The elastic constant C12, Fermi velocity and band gap of 8 crystals of two elements were calculated with ABINIT at the PBE level and are collected in the table.

\begin{tabular}{lrrr}
\hline
crystal & C12 (GPa) & mean Fermi velocity (×10⁵ m/s) & band gap (eV) \\
\hline
CdSe (rock salt) & 39.5 & 4.177 & 0.00 \\
TaNb (CsCl type) & 147.1 & 5.250 & 0.00 \\
AlRu (CsCl type) & 147.0 & 5.449 & 0.00 \\
WMo (CsCl type) & 177.8 & 6.227 & 0.00 \\
ZrAl3 (Cu3Au type) & 65.6 & 7.057 & 0.00 \\
TaMo (CsCl type) & 156.1 & 7.455 & 0.00 \\
HfN (rock salt) & 111.5 & 10.642 & 0.00 \\
LiAg2 (P-3m1) & 51.8 & 10.942 & 0.00 \\
\hline
\end{tabular}

The highest elastic constant C12 belongs to WMo (177.8 GPa), the lowest elastic constant C12 to CdSe (39.5 GPa). We see no obvious link between Fermi velocity and elastic constant C12 in this set.